# Results for crystals that contain fluorine: Debye temperature, volume per atom and longitudinal speed of sound

This table covers 6 crystals that contain fluorine. Their Debye temperature, volume per atom and longitudinal speed of sound come from PET-OMAD-S calculations run in UPET. Of the quantities shown, the mean atomic mass is the one set by the formula alone.

```
crystal	elastic Debye temperature (K)	volume per atom (Å³)	longitudinal speed of sound (km/s)	mean atomic mass (u)
K4IF3	230.9	28.080	3.7	42.5
K4BrF3	258.9	24.494	3.9	36.7
K4ClF3	291.1	22.617	4.3	31.1
Rb3KF4	244.4	21.385	3.7	46.4
CsLi3F4	337.2	16.317	4.7	28.7
Ca3CdF8	432.8	13.218	6.0	32.1
```

Crystals with a higher longitudinal speed of sound mostly have a higher Debye temperature as well.